Table of band gap, electron affinity and ionisation energy for films with (110) faces

The table lists the band gap, electron affinity and ionisation energy of 11 films with (110) faces, all calculated with LDA in CP2K. The crystal structures had been relaxed with PBE before these calculations.

```
crystal          crystal structure                    film  band gap (eV)  electron affinity (eV)  ionisation energy (eV)
Cs2HgO2(110)                I4/mmm                  12.8 Å            1.9                    1.93                    3.83
CsTlICl(110)                  P4mm                  10.6 Å            2.8                    2.47                    5.24
K2MgMnF6(110)                 C2/m                   9.3 Å            2.2                    1.84                    4.03
ZnO(110)               zinc blende                   4.9 Å            1.5                    4.82                    6.33
GaCuSe2(110)                 I-42d                   6.0 Å            0.8                    4.70                    5.46
TiO2(110)                        –  10 Å, O at the surface            1.2                    6.51                    7.73
Na4H3F(110)                 P4/mmm                   4.8 Å            3.2                    1.39                    4.54
Cs2CaZnBr6(110)              Fm-3m                  15.7 Å            2.5                    4.18                    6.68
GaAs(110)              zinc blende                   6.1 Å            0.3                    4.78                    5.09
SiC(110)               zinc blende        13.9 Å, H-capped            1.7                    3.34                    5.03
CsRbGeF6(110)                F-43m                   6.4 Å            5.9                    2.42                    8.29
```

TiO2(110) has the largest electron affinity in the table, 6.51 eV, and Na4H3F(110) has the smallest, at 1.39 eV. Crystals with a larger band gap mostly have a smaller electron affinity. CsTlICl(110) and Cs2HgO2(110) go against the tendency. With 2.8 eV against 1.9 eV, the band gap of CsTlICl(110) is larger, while its electron affinity, 2.47 eV, is larger than that of Cs2HgO2(110), 1.93 eV.